This entry lists 7 crystals that contain tantalum together with their transverse speed of sound, Young's modulus and mean nearest-neighbour distance, which I obtained from PBEsol calculations in the unnamed code.

\begin{tabular}{lrrrr}
\hline
crystal & structure & transverse speed of sound (km/s) & Young's modulus (GPa) & mean nearest-neighbour distance (Å) \\
\hline
Ta8Au & I4/mmm & 2.09 & 202 & 2.8185 \\
TiTaRuW & F-43m & 2.46 & 228 & 2.7075 \\
TiTaMo2 & Cmm2 & 2.59 & 196 & 2.6837 \\
Hf6Ta2Si2GeC & C2 & 2.98 & 284 & 2.6032 \\
Ta2Co & I4/mcm & 2.34 & 228 & 2.5440 \\
Ta4NbC5 & P-6m2 & 3.27 & 360 & 2.2543 \\
Ta2WN3 & P-6m2 & 3.67 & 531 & 2.1974 \\
\hline
\end{tabular}

Of all entries, Ta2WN3 comes out with the highest transverse speed of sound (3.67 km/s), while Ta8Au has the lowest (2.09 km/s). I see the mean nearest-neighbour distance and the transverse speed of sound moving in opposite directions in most cases: a crystal with a larger mean nearest-neighbour distance usually has a lower transverse speed of sound. TiTaMo2 does not fit this: its mean nearest-neighbour distance is larger than that of Ta2Co (2.6837 Å against 2.5440 Å), yet its transverse speed of sound is higher (2.59 km/s against 2.34 km/s).